The density and mean nearest-neighbour distance in this table belong to 11 crystals of three elements and result from calculations with PBEsol in VASP. You do not need a calculation for the mean atomic mass, since the formula already gives it.

| crystal | density (g/cm³) | mean atomic mass (u) | mean nearest-neighbour distance (Å) |
|---|---|---|---|
| NbVO5 (P2/m) | 3.419 | 31.98 | 1.77 |
| WSnO5 (I4mm) | 4.856 | 54.65 | 1.86 |
| MgGe3O4 (P2_1/m) | 4.873 | 38.27 | 1.95 |
| CaTiN2 (I-42d) | 3.427 | 28.99 | 2.04 |
| W4GeC3 (P-43m) | 11.662 | 105.50 | 2.10 |
| AlInS3 (Cm) | 3.825 | 47.60 | 2.38 |
| ZrVS4 (Pc) | 4.276 | 45.07 | 2.40 |
| Al4RhRu3 (P4/mmm) | 8.114 | 64.26 | 2.58 |
| ZrTiSi (P4/nmm) | 5.394 | 55.73 | 2.69 |
| CdPb2Se3 (P-3m1) | 8.041 | 127.29 | 2.94 |
| ScNbPb4 (I422) | 10.623 | 161.11 | 2.99 |

- The mean nearest-neighbour distance is largest for ScNbPb4, at 2.99 Å, and smallest for NbVO5, at 1.77 Å.
- In general, a larger mean nearest-neighbour distance goes with a higher mean atomic mass in this table.
- CaTiN2 does not fit this tendency: its mean nearest-neighbour distance is larger than that of WSnO5 (2.04 Å against 1.86 Å), yet its mean atomic mass is lower, 28.99 u against 54.65 u.